Calculated maximum shift of a host atom, maximum atomic spin moment and gap between filled and empty levels of point defects in crystals that contain oxygen

The 7 point defects in crystals that contain oxygen in the table below were treated with r2SCAN+D3(BJ) in the unnamed plane-wave code, and their calculated maximum shift of a host atom, maximum atomic spin moment and gap between filled and empty levels are listed.

```
crystal  crystal structure                                                                defect  max. shift of a host atom (Å)  max. spin moment of an atom (μB)  gap between filled and empty levels (eV)
BaY2O4              spinel                                      Y interstitial, cell of 29 atoms                            2.1                               0.1                                       0.0
Mg2SiO4             spinel                                          Mg vacancy, cell of 55 atoms                            0.1                               0.2                                       0.0
MgZnO2                P3m1  Zn vacancy, +2% biaxial strain in the (0001) plane, cell of 35 atoms                            0.5                               0.3                                       0.0
Zn2CdO3               P3m1                            Zn vacancy (site 3 of 4), cell of 47 atoms                            0.2                               0.4                                       0.0
AgCNO                 Cmcm                                           C vacancy, cell of 31 atoms                            1.5                               0.5                                       0.9
Y2O3                  Ia-3                             Y vacancy (site 1 of 2), cell of 39 atoms                            0.3                               0.7                                       0.2
La5YO9                  Cm                            La vacancy (site 1 of 5), cell of 44 atoms                            1.0                               0.8                                       0.1
```

The La vacancy in La5YO9 shows the largest maximum atomic spin moment (0.8 μB) and the Y interstitial in BaY2O4 the smallest (0.1 μB). Broadly speaking, the gap between filled and empty levels follows the maximum atomic spin moment: where one is larger, the other is usually larger. The La vacancy in La5YO9 and the C vacancy in AgCNO depart from this pattern: with 0.8 μB against 0.5 μB, the La vacancy in La5YO9 has the larger maximum atomic spin moment, yet its gap between filled and empty levels of 0.1 eV is smaller than the 0.9 eV found for the C vacancy in AgCNO.